## Densities of states near the Fermi level across crystals of two elements

8 crystals of two elements listed. Their densities of states near the Fermi level were calculated with LDA, run in Elk. Geometry came from an earlier relaxation with r2SCAN+D3(BJ), not with the method used here. Mean atomic mass here is a formula value, not an output of the runs.

| crystal | structure | mean atomic mass (u) | DOS within 0.2 eV of the Fermi level (states/eV per atom) |
|---|---|---|---|
| YCl | zinc blende | 62.18 | 1.38 |
| NbTe2 | P6_3/mmc | 116.04 | 1.04 |
| NbO2 | R3m | 41.63 | 0.76 |
| WAs2 | I4/mmm | 111.23 | 0.72 |
| CuTe | rock salt | 95.57 | 0.50 |
| TiSe2 | P6_3/mmc | 68.60 | 0.46 |
| WGe2 | I4/mmm | 109.70 | 0.28 |
| ZrSe2 | P6_3/mmc | 83.06 | 0.23 |

No clear link between density of states near the Fermi level and mean atomic mass in this table. Largest value of density of states near the Fermi level is for YCl (1.38 states/eV per atom). Smallest is for ZrSe2 (0.23 states/eV per atom).